We calculated the lattice parameter c and lattice parameter b of 6 crystals of space group P-1 that contain bromine. The method was r2SCAN+rVV10, and the program was the unnamed code. The results are in the table. No calculation was needed for the mean atomic mass. The formula fixed it.

```
crystal          c (Å)  mean atomic mass (u)  b (Å)
C4S3Br4           8.89                    42  8.106
SnH22C16Br6N2F2  10.96                    18  8.049
PbH22C16Br6N2F2  11.02                    20  8.082
MoTe4Br           7.96                   114  7.890
SiH22C16Br6N2F2  10.77                    16  8.001
H2SeC6S2Br2       8.54                    29  8.209
```

- We saw a tendency in the table. Where the mean atomic mass was higher, the lattice parameter c was mostly smaller.
- Compare PbH22C16Br6N2F2 with SiH22C16Br6N2F2. The mean atomic mass of PbH22C16Br6N2F2 was 20 u, that of SiH22C16Br6N2F2 was 16 u. The lattice parameter c came to 11.02 Å and 10.77 Å. So the lattice parameter c of PbH22C16Br6N2F2 was larger, against the tendency.
- Among the crystals that contain fluorine, 3 in all, the lattice parameter c averaged 10.92 Å. The remaining crystals averaged 8.46 Å.

These calculations did not show whether every crystal here can be made. Some exist only on paper.